For 12 films with (001) faces that contain silicon, work function and density of states near the Fermi level were computed with VASP at the PBEsol level and are collected below.

| crystal | crystal structure | film | work function (eV) | DOS within 0.2 eV of the Fermi level (states/eV per atom) |
|---|---|---|---|---|
| Ba3Sr2Si5(001) | – | 10 Å, Sr at the surface | 3.02 | 0.65 |
| Nb3Al4W3Si8(001) | – | 12 Å, Al at the surface | 3.30 | 0.50 |
| Zr3Hf4NbSi8(001) | – | 12 Å, Nb at the surface | 3.59 | 0.51 |
| La3YSi4(001) | – | 12 Å, Y at the surface | 3.65 | 0.94 |
| Si3Sn(001) | Pmma | 11.4 Å, H-capped | 3.91 | 0.05 |
| W3Si4Ge2(001) | C2/m | 13.5 Å | 4.16 | 0.48 |
| Si(001) | I4_1/amd | 16.5 Å | 4.38 | 0.37 |
| NbW2Si6(001) | Fmmm | 13.7 Å | 4.44 | 0.49 |
| PdSi(001) | Pnma | 6.1 Å | 4.58 | 0.46 |
| ReSi(001) | P2_13 | 7.1 Å | 4.67 | 0.74 |
| VW2Si6(001) | Immm | 9.5 Å | 4.90 | 0.53 |
| La2SiC3(001) | – | 13 Å, Si at the surface | 5.09 | 0.37 |

Across these crystals, density of states near the Fermi level does not follow work function in any evident way. Zr3Hf4NbSi8(001) and La3YSi4(001) have nearly equal work functions (3.59 eV and 3.65 eV) but clearly different densities of states near the Fermi level (0.51 states/eV per atom and 0.94 states/eV per atom).